## Density, lattice parameter a and band gap for crystals of space group I4/mmm that contain fluorine

The table below lists the density, lattice parameter a and band gap of 6 crystals of space group I4/mmm that contain fluorine, calculated at the rev-vdW-DF2 level with VASP.

```json
[
  {"crystal": "LiF", "density (g/cm³)": 2.079, "a (Å)": 2.748, "band gap (eV)": 6.94},
  {"crystal": "AgF", "density (g/cm³)": 6.769, "a (Å)": 3.370, "band gap (eV)": 0.00},
  {"crystal": "PbF4", "density (g/cm³)": 6.318, "a (Å)": 4.337, "band gap (eV)": 1.82},
  {"crystal": "AuF", "density (g/cm³)": 11.285, "a (Å)": 3.457, "band gap (eV)": 0.00},
  {"crystal": "CuF", "density (g/cm³)": 5.748, "a (Å)": 3.040, "band gap (eV)": 0.00},
  {"crystal": "SnF4", "density (g/cm³)": 4.839, "a (Å)": 4.124, "band gap (eV)": 3.06}
]
```

Crystals whose band gap is larger mostly show a lower density. This does not hold for every pair. PbF4 has the larger band gap (1.82 eV against 0.00 eV for CuF), yet its density is higher: 6.318 g/cm³ against 5.748 g/cm³.